### Crystals of space group R3m that contain nitrogen and their volume per atom and effective electron mass

Here we collect the volume per atom and effective electron mass of 12 crystals of space group R3m that contain nitrogen. The values come from calculations with r2SCAN, run in the unnamed plane-wave code.

| crystal | volume per atom (Å³) | electron mass (mₑ) |
|---|---|---|
| Al2InB2N5 | 9.6 | 0.497 |
| YAlGa2N4 | 10.4 | 0.385 |
| Sc2Al2InN5 | 10.4 | 0.518 |
| InBN2 | 10.6 | 0.186 |
| Sc2GaIn2N5 | 11.5 | 0.509 |
| MgGeN2 | 11.9 | 0.159 |
| Al2GaIn2N5 | 12.6 | 0.157 |
| InAlN2 | 12.9 | 0.161 |
| Al2In3N5 | 13.5 | 0.123 |
| Cu4SeC4S3N4 | 17.6 | 2.179 |
| AlGa4P4N | 18.2 | 0.173 |
| CuSeCN | 19.5 | 0.543 |

The effective electron mass and the volume per atom show no clear relation in this table. The 7 crystals that contain indium have a mean volume per atom of 11.6 Å³. The others have a mean of 15.5 Å³. The volume per atom is largest for CuSeCN, at 19.5 Å³. It is smallest for Al2InB2N5, at 9.6 Å³.